The table below lists the mean nearest-neighbour distance and density of 11 crystals of space group I4_1md. All values were calculated with r2SCAN in GPAW 26.7.0.

| crystal | mean nearest-neighbour distance (Å) | density (g/cm³) |
|---|---|---|
| TaAlSe4 | 2.503 | 6.2 |
| NbRhO4 | 1.960 | 6.4 |
| ScTaO4 | 1.980 | 6.8 |
| BaPdTe | 2.992 | 6.9 |
| RhSbO4 | 1.977 | 7.1 |
| SiPbO4 | 1.817 | 7.6 |
| NbN | 2.216 | 8.2 |
| TaP | 2.528 | 11.1 |
| TaAs | 2.612 | 12.2 |
| WP | 2.458 | 12.3 |
| TaN | 2.215 | 15.0 |

Knowing the mean nearest-neighbour distance of a crystal in this set says little about its density.